**Change in volume per atom, density of states near the Fermi level and distance to the site's neighbours in silver-doped crystals**

The table below lists the change in volume per atom, density of states near the Fermi level and distance to the site's neighbours of 13 silver-doped crystals, all of which I calculated with PBE in VASP.

\begin{tabular}{lrrrrr}
\hline
crystal & crystal structure & defect & change in volume (\%) & DOS within 0.4 eV of the Fermi level (states/eV per atom) & mean distance to neighbours (Å) \\
\hline
CuAsS & Pnma & Ag-doped, cell of 24 atoms & 2.36 & 0.108 & 2.53 \\
PtRu5 & P-6m2 & Ag-doped, +1.5\% biaxial strain in the (0001) plane, cell of 24 atoms & 0.59 & 1.091 & 2.75 \\
SrAuSi3 & I4mm & Ag-doped, cell of 25 atoms & 0.32 & 0.291 & 2.58 \\
CoRu2Sn & Heusler & Ag-doped, cell of 32 atoms & 0.78 & 1.276 & 2.74 \\
MnPt3 & Cu3Au type & Ag-doped, cell of 32 atoms & 0.56 & 0.860 & 2.82 \\
Al2NiRu & P4/mmm & Ag-doped, cell of 32 atoms & 0.81 & 0.355 & 2.78 \\
ZnAu & CsCl type & Ag-doped, cell of 32 atoms & 0.85 & 0.247 & 2.86 \\
Ca2LiMg & Heusler & Ag-doped, cell of 32 atoms & -1.30 & 0.903 & 3.32 \\
MnCoSb & half-Heusler & Ag-doped, cell of 24 atoms & 3.85 & 0.593 & 2.69 \\
CoNiSi4 & P4/mmm & Ag-doped, cell of 24 atoms & 4.29 & 0.206 & 2.51 \\
NaLiPt4 & F-43m & Ag-doped, cell of 24 atoms & -0.46 & 0.423 & 3.11 \\
Al & fcc & Ag-doped, cell of 27 atoms & 0.45 & 0.372 & 2.87 \\
ScCu2 & I4/mmm & Ag-doped, cell of 27 atoms & 1.48 & 0.406 & 2.79 \\
\hline
\end{tabular}

Of the crystals listed, Ag-doped CoNiSi4 has the largest change in volume per atom, 4.29 %, and Ag-doped Ca2LiMg the smallest, -1.30 %. Where one crystal has a larger distance to the site's neighbours than another, its change in volume per atom is usually smaller. The change in volume per atom of Ag-doped ZnAu is larger than that of Ag-doped SrAuSi3 (0.85 % against 0.32 %), even though Ag-doped ZnAu has the larger distance to the site's neighbours (2.86 Å against 2.58 Å). Among the crystals that contain cobalt, 3 in all, the change in volume per atom averages 2.97 %. The remaining crystals average 0.57 %.